### Films that contain aluminium: surface energy, mean nearest-neighbour distance and work function

We calculate the surface energy, mean nearest-neighbour distance and work function of 9 films that contain aluminium with LDA, using VASP, and collect the values in the table below.

| crystal | crystal structure | film | surface energy (J/m²) | mean nearest-neighbour distance (Å) | work function (eV) |
|---|---|---|---|---|---|
| Al5Ni2(11-20) | R-3m | 4.2 Å | 1.591 | 2.440 | 4.62 |
| Al6NiRu(11-20) | P-6m2 | 8.4 Å | 1.396 | 2.428 | 4.61 |
| AlRu(001) | P2_13 | 4.8 Å | 2.289 | 2.450 | 4.56 |
| Al4CuRu(11-20) | R-3m | 4.0 Å | 1.613 | 2.410 | 4.55 |
| AlNi(10-11) | P6/mmm | 7.6 Å | 2.622 | 2.347 | 4.52 |
| ZnAl4Pt(100) | I422 | 12.3 Å | 1.319 | 2.529 | 4.44 |
| Al3Ni2(0001) | P-3m1 | 19.7 Å | 1.901 | 2.392 | 4.37 |
| Al5Cu2(010) | P-1 | 5.7 Å | 1.136 | 2.543 | 4.35 |
| NbAlN2(11-20) | R-3m | 5.7 Å | 3.229 | 1.968 | 4.14 |

The work function is largest for Al5Ni2(11-20), at 4.62 eV, and smallest for NbAlN2(11-20), at 4.14 eV. The table shows no clear relation between the work function and the mean nearest-neighbour distance.